# Crystals with the cubic perovskite structure that contain oxygen: degree of spin polarisation near the Fermi level and maximum atomic spin moment

These 6 crystals with the cubic perovskite structure that contain oxygen are listed with their degree of spin polarisation near the Fermi level and maximum atomic spin moment, which we calculated with PW91 in FLEUR MaX-R8.1. The atoms sit where a prior PBE relaxation put them. The formula alone gives the mean atomic mass. It does not depend on the calculations.

```
crystal  degree of spin polarisation (%)  max. spin moment of an atom (μB)  mean atomic mass (u)
RuBiO3                                45                               0.7                    72
BaRuO3                                 4                               1.2                    57
SrRuO3                                 6                               1.2                    47
BaVO3                                 19                               0.3                    47
CaRuO3                                 7                               1.2                    38
SrVO3                                 13                               0.2                    37
```

On the whole, the crystals with a larger maximum atomic spin moment are the ones with a lower degree of spin polarisation near the Fermi level. RuBiO3 breaks this: its maximum atomic spin moment is larger than that of SrVO3, 0.7 μB against 0.2 μB, yet its degree of spin polarisation near the Fermi level is higher, 45 % against 13 %.